# Change in volume per atom and distance to the site's neighbours: results for point defects in crystals that contain silicon

This table holds change in volume per atom and distance to the site's neighbours for 10 point defects in crystals that contain silicon. The calculations used GFN1-xTB as implemented in tblite.

```
crystal    crystal structure                                              defect  change in volume (%)  mean distance to neighbours (Å)
CoSi2               fluorite                                            12.5% Pd                  2.50                           2.4942
Si3Ge6Sn                 R3m                          Bi-doped, cell of 30 atoms                  1.60                           2.7247
Si5Ge3                    Cm                                            16.7% Al                  1.41                           2.4996
SiGe                   P-6m2  2.78% Al, +0.8% biaxial strain in the (0001) plane                  0.22                           2.4756
Si11Sn                    Cm                          Ga-doped, cell of 36 atoms                  0.06                           2.5856
Si7Sn                     R3                          Sb-doped, cell of 32 atoms                  0.05                           2.7133
Si3Ge3Sn2                 Cm                                            12.5% Ga                 −0.43                           2.5008
SiGe2Sn3                Imm2                                              25% As                 −0.60                           2.6171
Si4Ge7Sn                P3m1                                               25% P                 −0.83                           2.5176
Si                  P6_3/mmc     25% N, −1.5% biaxial strain in the (0001) plane                −17.94                           2.1528
```

In this set, the distance to the site's neighbours does not follow the change in volume per atom in any clear way. The mean distance to the site's neighbours is 2.6098 Å for the 6 crystals that contain tin and 2.4055 Å for the rest.